Summary of calculated work function and density of states near the Fermi level in films that contain copper

Here we summarize PBE calculations in VASP 6.6.1 of the work function and density of states near the Fermi level for 11 films that contain copper. We took the structures as relaxed with PBEsol and did not relax them again.

```
crystal             crystal structure    film  work function (eV)  DOS within 0.2 eV of the Fermi level (states/eV per atom)
CuSe2(001)                       Pa-3   6.1 Å               5.189                                                      0.851
CoCu(001)                        P2/m  12.1 Å               4.899                                                      0.891
NbCu(10-10)                 NiAs type  13.8 Å               4.641                                                      0.701
CoCuTe4(001)                   P2_1/c   6.3 Å               4.576                                                      0.601
Ni6Cu2AuSn3(10-10)              P-3m1  10.9 Å               4.531                                                      0.620
Al2NiCuPt(11-20)                 P3m1   4.1 Å               4.530                                                      0.495
NiCu(11-20)                      R-3m   8.7 Å               4.482                                                      1.157
CuAg2Sn(010)                   P2_1/m   9.1 Å               4.414                                                      0.260
LiCdCu2(10-10)               P6_3/mmc   3.7 Å               4.307                                                      0.285
TiAlCoCu(110)                    P4mm   7.9 Å               4.210                                                      0.735
ZrTaCu(100)                      I4mm   8.6 Å               3.837                                                      1.008
```

The density of states near the Fermi level is highest for NiCu(11-20), with 1.157 states/eV per atom, and lowest for CuAg2Sn(010), with 0.260 states/eV per atom. Sorting the crystals by work function does not put them in any recognizable order of density of states near the Fermi level. The work function of Ni6Cu2AuSn3(10-10) (4.531 eV) is close to that of NiCu(11-20) (4.482 eV), yet their density of states near the Fermi level differs clearly, at 0.620 states/eV per atom and 1.157 states/eV per atom.